Here are 11 crystals of three elements with their elastic constant C13, elastic constant C12 and elastic constant C44. The values come from MACE-MPA-0+D3(BJ) calculations run in MACE 0.3.16. The mean atomic mass column comes straight from the formula, not from the calculations.

| crystal | C13 (GPa) | C12 (GPa) | mean atomic mass (u) | C44 (GPa) |
|---|---|---|---|---|
| Mg2Zn3O5 (I-4m2) | 117.07 | 74 | 32.47 | 69.48 |
| ScGa3O6 (R3) | 117.33 | 164 | 35.01 | 71.44 |
| YScN2 (P-4m2) | 115.97 | 87 | 40.47 | 45.23 |
| ScInO3 (P3m1) | 48.36 | 107 | 41.55 | 22.72 |
| KYS2 (R-3m) | 26.77 | 24 | 48.03 | 31.08 |
| GdScO3 (P3m1) | 104.79 | 156 | 50.04 | 80.19 |
| ZrHfO4 (I-4m2) | 122.37 | 106 | 55.62 | 16.60 |
| TiPtS4 (P3m1) | 17.88 | 55 | 61.86 | 11.07 |
| Sc2Te2Se (R3m) | 6.00 | 12 | 84.82 | 12.97 |
| In2SeS (P6_3mc) | 15.09 | 29 | 85.17 | 14.52 |
| In5Sb2As3 (R3m) | 32.03 | 38 | 104.24 | 14.92 |

The highest elastic constant C44 here belongs to GdScO3, at 80.19 GPa. The lowest elastic constant C44 belongs to TiPtS4, at 11.07 GPa. There is a general tendency for the elastic constant C44 to be lower where the mean atomic mass is higher, with some exceptions.

A case that breaks the pattern is GdScO3. Its mean atomic mass is higher than that of YScN2 (50.04 u vs. 40.47 u), and still its elastic constant C44 is higher, 80.19 GPa against 45.23 GPa for YScN2. The same thing happens with In5Sb2As3 and TiPtS4. The mean atomic mass of In5Sb2As3 is higher than that of TiPtS4 (104.24 u vs. 61.86 u), yet its elastic constant C44 is higher (14.92 GPa vs. 11.07 GPa).